# Mean nearest-neighbour distance and density across crystals that contain oxygen

Below are 11 crystals that contain oxygen with their mean nearest-neighbour distance and density, calculated with PBEsol using SIESTA. The mean atomic mass comes straight from the formula, not from the calculations.

\begin{tabular}{lrrrr}
\hline
crystal & structure & mean atomic mass (u) & mean nearest-neighbour distance (Å) & density (g/cm³) \\
\hline
Sr4Sb2O & I4/mmm & 87.14 & 2.823 & 4.9 \\
KScZr2O6 & Amm2 & 36.25 & 2.089 & 4.3 \\
Ba2TaRuO6 & P4/mmm & 65.27 & 2.149 & 8.2 \\
Ba2CaMoO6 & I4/m & 50.67 & 2.132 & 5.8 \\
SrZr2PbO6 & P4/mmm & 57.33 & 2.233 & 6.7 \\
MgPtO2 & R-3m & 62.85 & 1.947 & 9.2 \\
BiVO4 & Cmmm & 53.99 & 1.943 & 7.0 \\
CO2 & P4\_12\_12 & 14.67 & 1.381 & 3.2 \\
ReW2MoO12 & P4mm & 52.61 & 1.837 & 6.4 \\
GeO2 & P6\_322 & 34.88 & 1.760 & 3.4 \\
MgZnO2 & R3m & 30.42 & 1.975 & 4.2 \\
\hline
\end{tabular}

Crystals with a larger mean nearest-neighbour distance tend to have a higher mean atomic mass as well. KScZr2O6 and BiVO4 run the other way. The mean nearest-neighbour distance of KScZr2O6, at 2.089 Å, is larger than the 1.943 Å of BiVO4, yet the mean atomic mass of KScZr2O6 is lower, at 36.25 u against 53.99 u. Of all entries, Sr4Sb2O has the largest mean nearest-neighbour distance (2.823 Å) and CO2 the smallest mean nearest-neighbour distance (1.381 Å). MgPtO2 and MgZnO2 have nearly the same mean nearest-neighbour distance (1.947 Å and 1.975 Å) but clearly different mean atomic mass (62.85 u and 30.42 u).

Some of these crystals exist only on paper. Whether the others can all be made is not something these calculations show.